Table of computed volume per atom and density for crystals of two elements

This table gives calculated values of the volume per atom and density for 9 crystals of two elements. The calculations used PBE and were carried out in the unnamed code. Of the quantities listed, the mean atomic mass alone is taken from the formula and not from the calculations.

```
crystal,volume per atom (Å³),density (g/cm³),mean atomic mass (u)
Bi3Te2 (P-3m1),36.2,8.10,176
GeSn5 (P-3m1),26.8,6.89,111
TiIn5 (I4/mmm),32.2,5.35,104
EuMn (CsCl type),26.6,6.46,103
TaSi2 (P1),15.3,8.59,79
Sc5S (P-6m2),22.9,3.10,43
TiSi2 (P6/mmm),14.1,4.07,35
Al3P2 (P4/mmm),17.0,2.79,29
B3As (Pm-3n),9.8,4.55,27
```

In general, the volume per atom tends to be larger where the mean atomic mass is higher. One deviation concerns GeSn5 and TiIn5. The mean atomic mass is higher for GeSn5, at 111 u against 104 u, but the volume per atom of GeSn5, 26.8 Å³, is smaller than that of TiIn5, 32.2 Å³. Of all the entries, Bi3Te2 shows the largest volume per atom (36.2 Å³), while B3As shows the smallest volume per atom (9.8 Å³).